Calculated values of lattice parameter a and density across crystals of the CsCl type

Using MACE 0.3.16 at the MACE-MPA-0 level, we calculated the lattice parameter a and density of 20 crystals of the CsCl type. The results are tabulated below.

```
crystal  a (Å)  density (g/cm³)
AlAu      3.22            11.15
HfSn      3.56            10.97
NiGe      2.97             8.29
RbAu      4.18             6.43
TiTa      3.26            10.95
TaV       3.15            12.27
ErMg      3.76             5.97
InBr      4.07             4.81
InBi      3.89             9.14
SrCd      4.08             4.89
TiPt      3.18            12.51
GaTe      3.66             6.68
IrSi      2.98            13.78
RuGe      3.02            10.42
GdMn      3.54             7.96
ZrPt      3.36            12.51
PbTe      4.00             8.69
AuIr      3.19            19.83
SrTl      4.12             6.94
TiAu      3.27            11.63
```

The density and the lattice parameter a broadly move in opposite directions: crystals with a higher density mostly show a smaller lattice parameter a. The tendency does not hold for ZrPt and NiGe. The density is 12.51 g/cm³ for ZrPt and 8.29 g/cm³ for NiGe, while the lattice parameter a is 3.36 Å and 2.97 Å respectively, so the lattice parameter a of ZrPt is larger.